### Crystals that contain carbon: maximum zone-centre phonon frequency without LO shift, minimum optical phonon frequency and density

This table covers 6 crystals that contain carbon. Its columns hold the maximum zone-centre phonon frequency without LO shift, minimum optical phonon frequency and density, which we obtain from HSE06+D3 calculations in VASP 6.6.1.

```json
[
  {"crystal": "ZnH6C2", "structure": "P2_1/c", "max. phonon at Γ, no LO shift (cm⁻¹)": 3123, "min. optical phonon at Γ (cm⁻¹)": 43.34, "density (g/cm³)": 1.76},
  {"crystal": "AuCN", "structure": "P6mm", "max. phonon at Γ, no LO shift (cm⁻¹)": 2362, "min. optical phonon at Γ (cm⁻¹)": 232.82, "density (g/cm³)": 6.69},
  {"crystal": "C11F7", "structure": "C2/m", "max. phonon at Γ, no LO shift (cm⁻¹)": 2350, "min. optical phonon at Γ (cm⁻¹)": 20.02, "density (g/cm³)": 1.93},
  {"crystal": "AuCN", "structure": "R3m", "max. phonon at Γ, no LO shift (cm⁻¹)": 2334, "min. optical phonon at Γ (cm⁻¹)": 238.93, "density (g/cm³)": 5.95},
  {"crystal": "AgCN", "structure": "R3m", "max. phonon at Γ, no LO shift (cm⁻¹)": 2310, "min. optical phonon at Γ (cm⁻¹)": 146.07, "density (g/cm³)": 3.67},
  {"crystal": "CuCN", "structure": "R3m", "max. phonon at Γ, no LO shift (cm⁻¹)": 2305, "min. optical phonon at Γ (cm⁻¹)": 193.49, "density (g/cm³)": 2.69}
]
```

Where the density is higher, the minimum optical phonon frequency tends to be higher too. The tendency fails for AuCN (P6mm) against AuCN (R3m): the density of AuCN (P6mm) is higher (6.69 g/cm³ versus 5.95 g/cm³), and still its minimum optical phonon frequency is lower (232.82 cm⁻¹ versus 238.93 cm⁻¹).